The following table holds calculated values of the maximum shift of a host atom and defect formation energy for 9 point defects in crystals that contain germanium. The calculations were done with MACE-MPA-0 in MACE.

| crystal | crystal structure | defect | max. shift of a host atom (Å) | defect formation energy (eV) |
|---|---|---|---|---|
| SiGe5 | P6_3mc | Ge-on-Si antisite, cell of 48 atoms | 0.064 | −0.03 |
| Ge3Sn | P3m1 | Sn vacancy (site 2 of 2), cell of 31 atoms | 0.545 | 0.18 |
| SiGe2SnO8 | Cmm2 | Sn-on-Ge antisite (site 1 of 2), cell of 24 atoms | 0.131 | 0.42 |
| Hf4Si2GeSnO16 | P-4m2 | O interstitial, cell of 25 atoms | 0.810 | 2.07 |
| Si2GeC | P1 | C-on-Si antisite (site 4 of 6), cell of 36 atoms | 0.376 | 2.47 |
| Hf2SiGeO8 | I-4m2 | O interstitial, cell of 49 atoms | 0.714 | 2.47 |
| Zn2GeSnO6 | R3 | Zn-on-Ge antisite, cell of 40 atoms | 0.166 | 2.81 |
| SiGeO4 | I-4 | Ge-on-Si antisite, cell of 30 atoms | 0.149 | 3.51 |
| GeSnO4 | Cmmm | O vacancy (next to 1 Ge and 2 Sn), cell of 23 atoms | 0.167 | 4.08 |

In this table, the defect formation energy does not follow the maximum shift of a host atom in any clear way. The maximum shift of a host atom is largest for the O interstitial in Hf4Si2GeSnO16 (0.810 Å) and smallest for the Ge-on-Si antisite in SiGe5 (0.064 Å). All defects are neutral, and the energies given are for atoms exchanged with the pure elements.